Using MACE 0.3.16 with MACE-MPA-0, the Poisson's ratio, elastic constant C44 and elastic constant C33 of 18 crystals of space group P3m1 that contain nitrogen were calculated, and they are listed in the following table. The column for mean atomic mass follows from the formula of each crystal and does not depend on the calculations.

| crystal | mean atomic mass (u) | Poisson's ratio | C44 (GPa) | C33 (GPa) |
|---|---|---|---|---|
| Al6AsP2N3 | 28.40 | 0.33 | 44.5 | 223.7 |
| ScAlGaN3 | 30.61 | 0.28 | 97.5 | 466.8 |
| NbSiN2 | 37.25 | 0.31 | 88.9 | 351.1 |
| AlGa3PN3 | 38.64 | 0.27 | 57.9 | 244.4 |
| Al5GaAs3N3 | 39.28 | 0.35 | 39.6 | 207.3 |
| InBPN | 42.65 | 0.28 | 27.5 | 190.2 |
| NbVN | 52.62 | 0.41 | 28.8 | 390.2 |
| TaV2CN2 | 53.81 | 0.37 | 35.8 | 520.4 |
| MnSnPN | 54.66 | 0.36 | 14.8 | 119.0 |
| Ti4W3MoC4N4 | 58.94 | 0.38 | 21.9 | 520.8 |
| TaSiN2 | 59.26 | 0.32 | 89.0 | 227.0 |
| AlWN2 | 59.71 | 0.36 | 71.8 | 310.3 |
| CrWMoN3 | 62.30 | 0.31 | 150.6 | 741.9 |
| TaNb2CN2 | 67.80 | 0.33 | 81.5 | 653.6 |
| Hf2TiC2N | 73.81 | 0.22 | 178.6 | 504.8 |
| ZrHf2C2N | 81.04 | 0.22 | 192.0 | 492.0 |
| AlIn3Sb3N | 93.84 | 0.45 | 11.9 | 79.5 |
| HfRuN | 97.86 | 0.35 | 39.6 | 293.1 |

As a tendency, the elastic constant C44 decreases as the Poisson's ratio increases, so crystals with a higher Poisson's ratio mostly show a lower elastic constant C44. AlWN2 and InBPN break the pattern. The Poisson's ratio is 0.36 for AlWN2 and 0.28 for InBPN, yet the elastic constant C44 of AlWN2, 71.8 GPa, is higher than the 27.5 GPa of InBPN. The comparison of TaSiN2 and AlGa3PN3 gives one more exception. For TaSiN2, the Poisson's ratio is 0.32 and the elastic constant C44 is 89.0 GPa, while for AlGa3PN3 they are 0.27 and 57.9 GPa, so here the higher Poisson's ratio comes with an elastic constant C44 that is higher. Taking the 3 crystals that contain hafnium separately, their mean elastic constant C44 is 136.7 GPa, compared with 57.5 GPa for the remaining crystals.